## Calculated minimum direct gaps for crystals of space group Pnma

For 9 crystals of space group Pnma, the table gives the minimum direct gaps as calculated with r2SCAN in VASP 6.6.1. The calculations start from crystal structures that PBE has already relaxed. Unlike the other columns, the mean atomic mass is not a calculated result but follows from the formula.

| crystal | mean atomic mass (u) | minimum direct gap (eV) |
|---|---|---|
| CaF2 | 26.02 | 8.238 |
| ScAlO3 | 23.99 | 5.275 |
| ScGaO3 | 32.54 | 4.770 |
| InBiO3 | 74.36 | 2.935 |
| KNaSe | 47.02 | 2.630 |
| BiSbSe3 | 113.53 | 1.220 |
| MgCuP | 39.61 | 1.023 |
| TlAgTe | 146.62 | 0.987 |
| Sc2Se3 | 65.37 | 0.490 |

CaF2 has the largest minimum direct gap in the table, 8.238 eV, and Sc2Se3 has the smallest minimum direct gap, 0.490 eV. The minimum direct gap and the mean atomic mass mostly move in opposite directions in this table. Compare InBiO3 and MgCuP. The minimum direct gap of InBiO3 is larger, 2.935 eV against 1.023 eV, but its mean atomic mass is higher: 74.36 u against 39.61 u.